**Crystals of space group P-4m2: elastic constant C13 and elastic constant C12**

We now look at 9 crystals of space group P-4m2. Their elastic constant C13 and elastic constant C12, as given below, come from EAM calculations carried out in LAMMPS 22 Jul 2025.

```
crystal     C13 (GPa)  C12 (GPa)
Fe2Co3Cu3      115.73      113.1
AlFeCu3Pd3     127.13      123.9
FeCo2Ni4Pd     142.61      136.1
Fe2Co3Ni3      143.12      143.7
FeCo3Ni3Pt     163.00      152.6
Fe2Co3Pd3      157.95      162.6
Fe2Co3Pt3      184.92      185.0
FeCo3Cu3W      129.04      188.2
Co3Pt3Mo2      194.47      195.6
```

For the elastic constant C12, the two extremes are Co3Pt3Mo2, at 195.6 GPa, and Fe2Co3Cu3, at 113.1 GPa. Crystals with a higher elastic constant C13 mostly have a higher elastic constant C12 as well, although this is a tendency rather than a strict rule. An exception appears with FeCo3Ni3Pt and FeCo3Cu3W. The elastic constant C12 of FeCo3Ni3Pt is lower (152.6 GPa, against 188.2 GPa for FeCo3Cu3W), even though FeCo3Ni3Pt has the higher elastic constant C13 (163.00 GPa, against 129.04 GPa). The elastic constant C13 of AlFeCu3Pd3 (127.13 GPa) is close to that of FeCo3Cu3W (129.04 GPa). Their elastic constant C12, however, is quite different, 123.9 GPa for AlFeCu3Pd3 and 188.2 GPa for FeCo3Cu3W. For Fe2Co3Ni3 143.7 GPa, Fe2Co3Pd3 162.6 GPa, Fe2Co3Pt3 185.0 GPa, which differ only in one element from the same group, the elastic constant C12 increases from each crystal to the next.